Point defects in crystals that contain vanadium: distance to the site's neighbours and change in volume per atom

For 14 point defects in crystals that contain vanadium, the distance to the site's neighbours and change in volume per atom were calculated with SevenNet-l3i5 in SevenNet 0.13.0 and are given in the table.

| crystal | crystal structure | defect | mean distance to neighbours (Å) | change in volume (%) |
|---|---|---|---|---|
| V2H | C2/m | Cr-doped, cell of 36 atoms | 1.7657 | -0.7 |
| YVO4 | I4_1/amd | Sn-doped, cell of 36 atoms | 1.9513 | 2.3 |
| TiV3O8 | P2/m | 6.25% P | 1.6765 | 10.7 |
| Nb2VN3 | P-6m2 | 25% Ta | 2.2123 | -0.4 |
| VFeO4 | Cmcm | Sn-doped, cell of 36 atoms | 1.9589 | 1.1 |
| VNi2 | Immm | 11.1% Nb, −0.5% biaxial strain in the (100) plane | 2.5656 | 1.8 |
| ZrV2 | cubic Laves | Sc-doped, cell of 24 atoms | 3.1178 | -0.1 |
| Sr3V2O8 | R-3m | S-doped, cell of 52 atoms | 2.1842 | 2.9 |
| VNiSi | P-62m | 16.7% Sb | 2.5801 | 5.0 |
| NbVO5 | Cc | N-doped, cell of 28 atoms | 1.8705 | 0.5 |
| VSi5C6 | P-4m2 | 20% Sb | 2.1606 | 8.7 |
| V3Al | Pm-3n | Pb-doped, cell of 32 atoms | 2.8070 | 2.0 |
| VInB2O6 | R-3 | Sn-doped, cell of 40 atoms | 2.0974 | 2.1 |
| TaVH | Cm | 12.5% Nb | 2.1839 | 0.1 |

Among the crystals listed, the distance to the site's neighbours is largest for Sc-doped ZrV2 at 3.1178 Å and smallest for TiV3O8 with 6.25% P at 1.6765 Å. No systematic connection between the change in volume per atom and the distance to the site's neighbours can be made out from the values listed.